The table lists the density and volume per atom of 11 crystals that contain sulfur, which we calculate with PET-OMat-S in UPET. The column for the mean atomic mass follows from each formula and needs no calculation.

```
crystal    structure  density (g/cm³)  mean atomic mass (u)  volume per atom (Å³)
Ge4TeSe2S       Pmmm            5.444                 76.02                 23.19
Sn4SeS3         Cmmm            5.254                 81.25                 25.68
Cd5Se2S3         R3m            4.910                 81.62                 27.60
MgHgS2          P3m1            4.805                 72.25                 24.97
MnCu2SnS4        I-4            4.328                 53.62                 20.58
LiVSeS            Cm            4.305                 42.23                 16.29
ZnCu2GeS4       Ama2            4.198                 49.17                 19.45
SrSnS2        P2_1/c            4.088                 67.61                 27.46
ZnGa2S4         Cccm            3.866                 47.58                 20.44
KNbSO2          P4mm            3.389                 39.21                 19.21
Be2SeS         P-4m2            3.372                 32.26                 15.89
```

Crystals with a higher mean atomic mass mostly have a larger volume per atom as well. A case that does not fit is the comparison of Ge4TeSe2S (mean atomic mass 76.02 u, volume per atom 23.19 Å³) with SrSnS2 (mean atomic mass 67.61 u, volume per atom 27.46 Å³), where the higher mean atomic mass is accompanied by a smaller volume per atom.

For the 3 crystals that contain tin, the mean volume per atom is 24.57 Å³, compared with 20.88 Å³ for the rest. The volume per atom spans from 15.89 Å³ for Be2SeS to 27.60 Å³ for Cd5Se2S3.